# Crystals of space group I4/mmm that contain cobalt compared by transverse speed of sound, maximum zone-centre phonon frequency without LO shift and shear modulus

Using LAMMPS 22 Jul 2025 at the EAM level, the transverse speed of sound, maximum zone-centre phonon frequency without LO shift and shear modulus were obtained for 11 crystals of space group I4/mmm that contain cobalt. They are listed below.

```
crystal   transverse speed of sound (km/s)  max. phonon at Γ, no LO shift (cm⁻¹)  shear modulus (GPa)
Ti3Co4                                 2.5                                 288.2                42.61
Fe2CoPt                                1.8                                 267.6                42.96
Fe2CoNi                                2.3                                 296.7                45.35
Fe2CoPd                                2.3                                 258.0                46.74
CoCu3                                  2.5                                 289.1                55.58
FeCo2Ni                                2.6                                 312.5                56.19
Fe4Co3Ni                               2.7                                 298.2                61.50
Co2Cu                                  2.6                                 267.2                61.53
FeCo4Ni4                               2.8                                 274.7                68.14
Fe3Co2                                 2.9                                 283.2                71.05
CoNi8                                  3.1                                 275.3                83.24
```

The maximum zone-centre phonon frequency without LO shift and the transverse speed of sound appear unrelated for these crystals.